9 crystals of four elements with their volume per atom and formation energy, calculated with PBE in VASP.

| crystal | structure | volume per atom (Å³) | formation energy (eV/atom) |
|---|---|---|---|
| BaPbAsI | Pmm2 | 51.49 | -0.727 |
| CeCu2SiGe | I4mm | 17.05 | -0.533 |
| YZr2Al3Ni3 | Ima2 | 16.77 | -0.645 |
| TbCoIrSi2 | P4/nmm | 16.06 | -0.872 |
| Ba2YTaO6 | Fm-3m | 15.50 | -3.204 |
| Mg2ZnCdO4 | P3m1 | 13.37 | -1.912 |
| YTi2TaO8 | I-4m2 | 12.67 | -3.039 |
| Mg2ZnHgO4 | P4mm | 11.79 | -1.616 |
| ZrHfTi2O8 | Cmm2 | 11.78 | -3.240 |

Crystals with a larger volume per atom mostly have a higher formation energy. For Ba2YTaO6 the volume per atom is larger than for Mg2ZnHgO4 (15.50 Å³, 11.79 Å³), but the formation energy is lower (-3.204 eV/atom, -1.616 eV/atom). Crystals that contain oxygen (5 of them) average 13.02 Å³ in volume per atom, against 25.34 Å³ for the others. With PBE, volumes usually come out a little above measured values, and densities a little below.